Maximum gap near the Fermi level and maximum atomic spin moment of point defects in crystals that contain magnesium

Below, 7 point defects in crystals that contain magnesium with their maximum gap near the Fermi level and maximum atomic spin moment, each value calculated at the mBJ level in VASP 6.6.1. Structures were not relaxed at this level but taken from a PBE relaxation.

```json
[
  {"crystal": "MgZnF4", "crystal structure": "Cmmm", "defect": "In-doped, cell of 24 atoms", "max. gap near the Fermi level (eV)": 4.845, "max. spin moment of an atom (μB)": 0.7},
  {"crystal": "MgO", "crystal structure": "P6_3/mmc", "defect": "Mg vacancy, cell of 31 atoms", "max. gap near the Fermi level (eV)": 4.370, "max. spin moment of an atom (μB)": 0.6},
  {"crystal": "MgC2", "crystal structure": "I4/mmm", "defect": "B-doped, cell of 24 atoms", "max. gap near the Fermi level (eV)": 2.006, "max. spin moment of an atom (μB)": 0.5},
  {"crystal": "Mg2SiSnN4", "crystal structure": "I-4", "defect": "Mg vacancy (site 2 of 2), cell of 31 atoms", "max. gap near the Fermi level (eV)": 1.092, "max. spin moment of an atom (μB)": 0.4},
  {"crystal": "MgTlH3", "crystal structure": "cubic perovskite", "defect": "Cd-doped, cell of 40 atoms", "max. gap near the Fermi level (eV)": 0.581, "max. spin moment of an atom (μB)": 0.4},
  {"crystal": "KMgAs", "crystal structure": "Pmmn", "defect": "Bi-doped, −3% biaxial strain in the (100) plane, cell of 24 atoms", "max. gap near the Fermi level (eV)": 0.931, "max. spin moment of an atom (μB)": 0.3},
  {"crystal": "Mg2SiGeN4", "crystal structure": "Pc", "defect": "N vacancy (site 4 of 4), cell of 31 atoms", "max. gap near the Fermi level (eV)": 1.818, "max. spin moment of an atom (μB)": 0.2}
]
```

Maximum gap near the Fermi level tends to follow maximum atomic spin moment: the entries with a larger maximum atomic spin moment mostly show a larger maximum gap near the Fermi level. Compare Cd-doped MgTlH3 with the N vacancy in Mg2SiGeN4: maximum atomic spin moment 0.4 μB against 0.2 μB, so Cd-doped MgTlH3 has the larger maximum atomic spin moment. Its maximum gap near the Fermi level, 0.581 eV, is still smaller than the 1.818 eV of the N vacancy in Mg2SiGeN4. The maximum gap near the Fermi level of In-doped MgZnF4 is the largest in the set (4.845 eV), and that of Cd-doped MgTlH3 is the smallest (0.581 eV).